### Computed lattice parameter c, mean nearest-neighbour distance and minimum direct gap of crystals with the wurtzite structure

This file holds lattice parameter c, mean nearest-neighbour distance and minimum direct gap for 10 crystals with the wurtzite structure. The values come from SCAN calculations run in GPAW 26.7.0.

```
crystal  c (Å)  mean nearest-neighbour distance (Å)  minimum direct gap (eV)
CdSe      7.06                               2.6453                     1.00
CdTe      7.55                               2.8198                     1.05
SnC       5.83                               2.1778                     1.12
GaP       6.36                               2.3686                     1.70
AgI       7.58                               2.8413                     1.71
GaN       5.23                               1.9638                     2.23
BP        5.28                               1.9553                     3.06
BeTe      6.57                               2.4397                     3.12
AlN       4.98                               1.8883                     4.94
BN        4.20                               1.5573                     9.00
```

The table shows a trend. Where the mean nearest-neighbour distance is larger, the minimum direct gap is mostly smaller. Compare AgI and CdSe. AgI has the larger mean nearest-neighbour distance, 2.8413 Å against 2.6453 Å. But its minimum direct gap is larger, 1.71 eV against 1.00 eV. The minimum direct gap is largest for BN and smallest for CdSe. The values are 9.00 eV and 1.00 eV.